### Mean nearest-neighbour distance and Poisson's ratio of crystals of space group Cm

Using MACE at the MACE-MPA-0 level, we obtain the mean nearest-neighbour distance and Poisson's ratio for 8 crystals of space group Cm. The table below summarizes them.

```
crystal        mean nearest-neighbour distance (Å)  Poisson's ratio
AlIn3SbAsP2                                   2.53           0.3153
AlIn5As6                                      2.59           0.3226
Zn4Cd2TeSe2S3                                 2.46           0.3249
Si4Ge4Sn3Pb                                   2.48           0.3251
Zn3HgSe4                                      2.51           0.3277
MgZn5Al3GaO12                                 1.95           0.3525
Ta3NbN4O4                                     1.96           0.3549
Zn4Cd3CuO8                                    2.03           0.3852
```

Among these crystals, Zn4Cd3CuO8 has the highest Poisson's ratio, 0.3852, and AlIn3SbAsP2 the lowest, 0.3153. As a rule, though not without exception, the crystals with the larger mean nearest-neighbour distance show the lower Poisson's ratio.

Zn3HgSe4 and Zn4Cd2TeSe2S3 depart from the trend. With a mean nearest-neighbour distance of 2.51 Å, Zn3HgSe4 exceeds Zn4Cd2TeSe2S3 (2.46 Å), yet the Poisson's ratio of Zn3HgSe4, 0.3277, is higher than that of Zn4Cd2TeSe2S3, 0.3249. The mean Poisson's ratio is 0.3642 among the 3 crystals that contain oxygen and 0.3231 among the others.